Crystals that contain iron, with density of states near the Fermi level, maximum atomic spin moment, Fermi velocity and degree of spin polarisation near the Fermi level

Each of the 8 crystals that contain iron in this table has its density of states near the Fermi level, maximum atomic spin moment, Fermi velocity and degree of spin polarisation near the Fermi level given, calculated with PBEsol in ABINIT. Before these calculations, the structures had been relaxed with PBE.

```
crystal      structure  DOS within 0.2 eV of the Fermi level (states/eV per atom)  max. spin moment of an atom (μB)  mean Fermi velocity (×10⁵ m/s)  degree of spin polarisation (%)
TiFeSn    half-Heusler                                                       1.13                             1.495                             2.0                             6.13
FeNiB2            Amm2                                                       0.42                             1.129                             3.2                             6.73
Fe3Si            Fm-3m                                                       0.78                             2.531                             2.5                             8.49
MnFe         CsCl type                                                       1.16                             1.764                             3.0                            47.89
FeNi            P4/mmm                                                       0.63                             2.677                             4.8                            49.94
ZnFeNiSn          P4mm                                                       0.77                             2.461                             2.9                            53.00
FeCo         CsCl type                                                       0.71                             2.788                             3.5                            58.35
FePd         CsCl type                                                       1.50                             3.083                             2.7                            84.60
```

The degree of spin polarisation near the Fermi level ranges from 6.13 % for TiFeSn up to 84.60 % for FePd. Crystals with a higher degree of spin polarisation near the Fermi level mostly have a larger maximum atomic spin moment too. FeNiB2 and TiFeSn go against this. FeNiB2 has the higher degree of spin polarisation near the Fermi level, 6.73 % to 6.13 %, while its maximum atomic spin moment of 1.129 μB is smaller than the 1.495 μB of TiFeSn.